Table of mean nearest-neighbour distance, lattice parameter b and formation energy: crystals of space group Fmmm that contain silicon

Listed below are 12 crystals of space group Fmmm that contain silicon with their mean nearest-neighbour distance, lattice parameter b and formation energy. All values were calculated with r2SCAN+SOC, using the unnamed plane-wave code.

| crystal | mean nearest-neighbour distance (Å) | b (Å) | formation energy (eV/atom) |
|---|---|---|---|
| TaW2Si6 | 2.62 | 7.9019 | −0.31 |
| VW2Si6 | 2.57 | 7.7877 | −0.33 |
| NbW2Si6 | 2.62 | 7.9181 | −0.34 |
| W2MoSi6 | 2.59 | 7.8062 | −0.35 |
| TaMoSi | 2.56 | 8.4655 | −0.44 |
| NbMoSi | 2.57 | 8.4362 | −0.46 |
| HfMoSi | 2.61 | 8.4417 | −0.51 |
| ZrMoSi | 2.62 | 8.3963 | −0.53 |
| TiMoSi | 2.54 | 8.2957 | −0.58 |
| TaNbSi | 2.60 | 8.7336 | −0.63 |
| HfTaSi | 2.65 | 8.7873 | −0.70 |
| ZrTaSi | 2.67 | 8.7912 | −0.71 |

The lattice parameter b ranges from 7.7877 Å for VW2Si6 to 8.7912 Å for ZrTaSi. Broadly, as the lattice parameter b rises here, the formation energy falls. One exception: TaMoSi has a larger lattice parameter b than TiMoSi, 8.4655 Å against 8.2957 Å, but a higher formation energy, −0.44 eV/atom against −0.58 eV/atom. Taking the 4 crystals that contain tungsten, the lattice parameter b averages 7.8535 Å, against 8.5434 Å for the remainder.